Calculated mean nearest-neighbour distance and lattice parameter c of crystals with the hcp structure

Below are the mean nearest-neighbour distance and lattice parameter c of 6 crystals with the hcp structure. All values come from RPBE calculations run in VASP.

| crystal | mean nearest-neighbour distance (Å) | c (Å) |
|---|---|---|
| Hf | 3.16 | 5.0970 |
| Ru | 2.67 | 4.3145 |
| Mg | 3.21 | 5.2142 |
| Ag | 2.97 | 4.8497 |
| Li | 3.10 | 5.0561 |
| Cu | 2.60 | 4.2472 |

Ranked by mean nearest-neighbour distance, Mg stands at the top with 3.21 Å and Cu at the bottom with 2.60 Å. Ranking the crystals by mean nearest-neighbour distance gives the same sequence as ranking them by lattice parameter c.